Tabulated mean nearest-neighbour distance, Poisson's ratio and transverse speed of sound of crystals of three elements

Listed below are 11 crystals of three elements together with their mean nearest-neighbour distance, Poisson's ratio and transverse speed of sound. These values were obtained from EAM calculations in LAMMPS.

| crystal | structure | mean nearest-neighbour distance (Å) | Poisson's ratio | transverse speed of sound (km/s) |
|---|---|---|---|---|
| CoCu2Pt | P4mm | 2.5320 | 0.3476 | 1.97 |
| Ta2W2Mo | Fmm2 | 2.7501 | 0.3146 | 2.53 |
| Co10AgPd3 | Pm | 2.5287 | 0.3495 | 2.45 |
| Fe2CoPt | P-6m2 | 2.5053 | 0.3979 | 1.75 |
| Co2Ni5Pt | I4/mmm | 2.5105 | 0.3320 | 2.56 |
| Al8CoNi3 | Pm-3m | 2.4284 | 0.3564 | 2.84 |
| CoCu6Ag | P4/mmm | 2.5579 | 0.3838 | 1.80 |
| FeNi2Pt | P2/m | 2.4868 | 0.3597 | 2.11 |
| FeCo2Pd | P4mm | 2.5121 | 0.3650 | 2.33 |
| FeNi6Pt | Fm-3m | 2.5015 | 0.3330 | 2.54 |
| NiCu2Au | P2/m | 2.6025 | 0.3835 | 1.52 |

In general, crystals with a higher transverse speed of sound have a lower Poisson's ratio, although the relation is not strict. The tendency is not followed by Al8CoNi3 and Ta2W2Mo. Here Al8CoNi3 has the higher transverse speed of sound, 2.84 km/s compared with 2.53 km/s, while its Poisson's ratio of 0.3564 is higher than the value of 0.3146 for Ta2W2Mo. A second exception is given by FeCo2Pd and CoCu2Pt. Of the two, the higher transverse speed of sound belongs to FeCo2Pd (2.33 km/s, against 1.97 km/s for CoCu2Pt), while its Poisson's ratio of 0.3650 is nonetheless higher than the 0.3476 of CoCu2Pt.